Results for crystals of space group P-4m2: elastic constant C33 and Young's modulus

The following table holds 14 crystals of space group P-4m2 together with their elastic constant C33 and Young's modulus, all calculated by me with MACE-MPA-0 in MACE.

| crystal | C33 (GPa) | Young's modulus (GPa) |
|---|---|---|
| Si3Pb | 89.4 | 59.5 |
| Ga2SbAs | 76.6 | 69.8 |
| ZrHfSn2O8 | 189.1 | 89.3 |
| Si3Sn | 107.0 | 83.5 |
| Sc2Al3Pd3 | 158.5 | 101.1 |
| Mg3Cu8Pd | 140.9 | 115.1 |
| Mg2CdAsP | 106.5 | 65.5 |
| TiCo3Rh3Mo | 338.9 | 298.9 |
| Al2GaIn3Sb6 | 62.6 | 53.4 |
| Fe3Cu3Sb2 | 163.8 | 121.9 |
| AlGaIn2Sb4 | 62.7 | 53.7 |
| HoGa3Cd2Co | 109.1 | 98.0 |
| Zn2SeS | 82.4 | 75.0 |
| Si3Ge | 122.3 | 115.1 |

- I find the highest Young's modulus for TiCo3Rh3Mo (298.9 GPa) and the lowest for Al2GaIn3Sb6 (53.4 GPa).
- Crystals with a higher Young's modulus mostly have a higher elastic constant C33 as well.
- The tendency does not hold for Si3Ge and ZrHfSn2O8: although the Young's modulus of Si3Ge (115.1 GPa) is higher than that of ZrHfSn2O8 (89.3 GPa), the elastic constant C33 of Si3Ge (122.3 GPa) is lower than that of ZrHfSn2O8 (189.1 GPa).
- When I follow one element down its group, the Young's modulus decreases without exception: Si3Ge 115.1 GPa, Si3Sn 83.5 GPa, Si3Pb 59.5 GPa.